For 15 crystals of three elements, the net spin moment per atom and volume per atom were calculated with PBE+U using VASP 6.6.1, and the results are gathered in the following table. The mean atomic mass requires no calculation, since it is fixed by the chemical formula alone.

| crystal | mean atomic mass (u) | net moment per atom (μB) | volume per atom (Å³) |
|---|---|---|---|
| Eu2ZnO3 (C2/c) | 69.5 | 2.333 | 15.7 |
| GdAlFe (Amm2) | 80.0 | 2.187 | 18.6 |
| EuRh2Si (P6_3/mmc) | 96.5 | 1.746 | 17.8 |
| EuIn6Ni3 (Pmmn) | 101.7 | 0.709 | 20.6 |
| TaCr3O8 (Pc) | 38.7 | 0.583 | 10.8 |
| MnHg2F6 (P4_2/mnm) | 63.3 | 0.556 | 16.2 |
| Ni7PbO12 (R-3) | 40.5 | 0.400 | 9.8 |
| Eu2Mn12Co5 (R-3m) | 66.2 | 0.140 | 13.7 |
| GaCuO2 (P3m1) | 41.3 | 0.032 | 12.4 |
| Ba4MnO5 (I4/m) | 68.4 | 0.000 | 19.5 |
| Cr2CuF7 (C2/c) | 30.1 | 0.000 | 14.1 |
| Ni3PO7 (R3m) | 29.0 | 0.000 | 11.7 |
| ScFeF5 (Cmcm) | 28.0 | 0.000 | 14.8 |
| CaFe2O4 (Pnma) | 30.8 | 0.000 | 10.9 |
| Al2FeF9 (P-3m1) | 23.4 | 0.000 | 12.9 |

The largest volume per atom in the table is found for EuIn6Ni3, namely 20.6 Å³, and the smallest for Ni7PbO12, namely 9.8 Å³. As a rough tendency, rather than a strict rule, the mean atomic mass is higher for those crystals whose volume per atom is larger. The comparison between ScFeF5 and Ni7PbO12 does not fit this picture. The volume per atom of ScFeF5 is 14.8 Å³, larger than the 9.8 Å³ of Ni7PbO12, but the mean atomic mass of ScFeF5 is lower, at 28.0 u compared with 40.5 u. The 4 crystals that contain europium have a mean volume per atom of 16.9 Å³, while the remaining ones have a mean of 13.8 Å³.